The maximum zone-centre phonon frequency without LO shift, density and minimum optical phonon frequency of 8 crystals that contain hafnium were obtained from SevenNet-l3i5 calculations run in SevenNet, and the results are tabulated here.

| crystal | structure | max. phonon at Γ, no LO shift (cm⁻¹) | density (g/cm³) | min. optical phonon at Γ (cm⁻¹) |
|---|---|---|---|---|
| HfAu2 | I4/mmm | 132.79 | 16.832 | 85.0 |
| HfTaSi | Fmmm | 353.68 | 12.342 | 85.0 |
| Hf4SO7 | P1 | 686.85 | 9.739 | 78.7 |
| HfS2 | I4_1/amd | 321.97 | 5.604 | 50.6 |
| Sr2HfSnO6 | I4/m | 775.42 | 6.818 | −85.5 |
| HfVO4 | I-4m2 | 610.10 | 6.320 | −198.8 |
| ZrHfCd2O6 | Fm-3m | 897.68 | 6.958 | −265.4 |
| KScHf2O6 | P4/mmm | 846.25 | 6.612 | −286.6 |

The calculated maximum zone-centre phonon frequency without LO shift was highest for ZrHfCd2O6 (897.68 cm⁻¹) and lowest for HfAu2 (132.79 cm⁻¹). Crystals with a higher maximum zone-centre phonon frequency without LO shift mostly had a lower minimum optical phonon frequency. One counterexample was HfTaSi, whose maximum zone-centre phonon frequency without LO shift of 353.68 cm⁻¹ was higher than that of HfS2, at 321.97 cm⁻¹. Its minimum optical phonon frequency, 85.0 cm⁻¹, was nevertheless higher than the 50.6 cm⁻¹ found for HfS2. Averaged over the 5 crystals that contain oxygen, the maximum zone-centre phonon frequency without LO shift was 763.26 cm⁻¹. For the rest it was 269.48 cm⁻¹. A negative frequency in the following table was the record of an imaginary phonon mode. Such a mode showed that the structure could not remain stable in the form that was computed.